Listed are 12 crystals that contain bismuth with their maximum zone-centre phonon frequency without LO shift and Young's modulus, as calculated with PET-OMat-S+D3(BJ) in UPET 0.3.1.

```
crystal                max. phonon at Γ, no LO shift (cm⁻¹)  Young's modulus (GPa)
In4Bi2Te8Se (Cm)                                      156.7                     33
Bi2TeSe (P3m1)                                        159.2                     48
Bi2Sb4Te7Se2 (C2/m)                                   168.1                     43
InBiSe3 (C2/m)                                        192.3                     46
BiSbSe2I2 (P2_1/m)                                    202.6                     23
NbRuBi (half-Heusler)                                 213.6                    130
BiSb3Te3S3 (R3m)                                      223.6                     36
LiInBi8Te14 (P2/m)                                    241.1                     50
PbBi6S10 (R-3m)                                       263.9                     51
InBiS3 (R3m)                                          283.7                     43
BiSb3S6 (R3m)                                         292.0                     50
BiSbS2I2 (Pmn2_1)                                     310.2                     28
```

Here Young's modulus gives no clear indication of maximum zone-centre phonon frequency without LO shift. The highest Young's modulus, 130 GPa, belongs to NbRuBi, the lowest, 23 GPa, to BiSbSe2I2.